Crystals that contain silicon: bulk moduli

The table gives bulk moduli of 8 crystals that contain silicon. These are calculated values, obtained with SevenNet-0 in SevenNet. Note on the mass column: it is taken from the formula and was not calculated.

| crystal | structure | mean atomic mass (u) | bulk modulus (GPa) |
|---|---|---|---|
| Si5Ge8Sn6C | Pm | 72.29 | 55.76 |
| NbW2Si6 | Fmmm | 69.90 | 203.98 |
| Nb2VRu3Si3 | Amm2 | 69.36 | 214.24 |
| Ni6Pd2SiGe7 | Pm | 68.84 | 135.96 |
| LaTaFe4Si4 | C2/m | 65.56 | 177.85 |
| ZrHfCo4Si4 | Cmmm | 61.78 | 174.04 |
| CoNiSiGe | Pmc2_1 | 54.59 | 161.18 |
| Zn3Ni4Si3 | Pm | 51.52 | 136.55 |

Nb2VRu3Si3 has the highest bulk modulus in the table, at 214.24 GPa. Si5Ge8Sn6C has the lowest, at 55.76 GPa. In this table the mean atomic mass and the bulk modulus show no clear relation.

Compare Nb2VRu3Si3 and Ni6Pd2SiGe7. Mean atomic mass: 69.36 u and 68.84 u, almost equal. Bulk modulus: 214.24 GPa and 135.96 GPa, clearly apart. Mean bulk modulus: 117.63 GPa for the 3 crystals that contain germanium, 181.33 GPa for the rest.